## Distance to the site's neighbours, maximum gap near the Fermi level and change in volume per atom across point defects in crystals that contain aluminium

The table lists the distance to the site's neighbours, maximum gap near the Fermi level and change in volume per atom of 15 point defects in crystals that contain aluminium, all calculated with LDA in VASP.

```
crystal,crystal structure,defect,mean distance to neighbours (Å),max. gap near the Fermi level (eV),change in volume (%)
GaAlSb2,R3m,"Si-doped, cell of 28 atoms",2.62,0.20,0.64
Al2BiSb,R3m,"Te-doped, cell of 28 atoms",2.76,0.41,1.08
AlGa4As3P2,R3m,"Se-doped, cell of 30 atoms",2.52,0.76,1.09
Al4Ga2As5P,P3m1,"Te-doped, cell of 36 atoms",2.68,0.87,2.00
Al3Ga3As5P,P3m1,"Te-doped, cell of 48 atoms",2.65,0.93,1.38
GaAlN2,P-4m2,"Ge-doped, cell of 32 atoms",2.26,1.06,5.32
GaAlP2,Cm,"Ge-doped, cell of 32 atoms",2.36,1.19,0.06
Al2Ga2InP5,Imm2,10% Si,2.28,1.20,-0.73
Al4AsP3,Pm,6.25% Zn,2.36,1.51,-0.39
Al2GaInO6,P-3m1,5.56% Cl,2.36,2.52,5.98
Al2CdS4,I-4,"Mg-doped, cell of 35 atoms",2.41,2.82,0.17
Al5Ga3N8,Cm,6.25% C,1.94,2.87,1.04
Mg2AlGa3O8,Imm2,"Si-doped, cell of 28 atoms",1.82,3.10,0.08
ScZnAlO4,R3m,"Mg-doped, cell of 28 atoms",2.10,3.47,-0.89
Al5GaN6,P31m,6.67% Zn,1.98,3.64,0.74
```

Al5GaN6 with 6.67% Zn has the largest maximum gap near the Fermi level in the table, 3.64 eV, and Si-doped GaAlSb2 the smallest, 0.20 eV. The table shows a tendency for the maximum gap near the Fermi level to decrease as the distance to the site's neighbours increases. Compare Mg-doped Al2CdS4 with Ge-doped GaAlN2: the distance to the site's neighbours of Mg-doped Al2CdS4, 2.41 Å, exceeds that of Ge-doped GaAlN2, 2.26 Å, yet the maximum gap near the Fermi level of Mg-doped Al2CdS4, 2.82 eV, is larger than the 1.06 eV of Ge-doped GaAlN2. Of the crystals in the table, 3 contain oxygen. Their mean maximum gap near the Fermi level is 3.03 eV, against 1.46 eV for the remainder.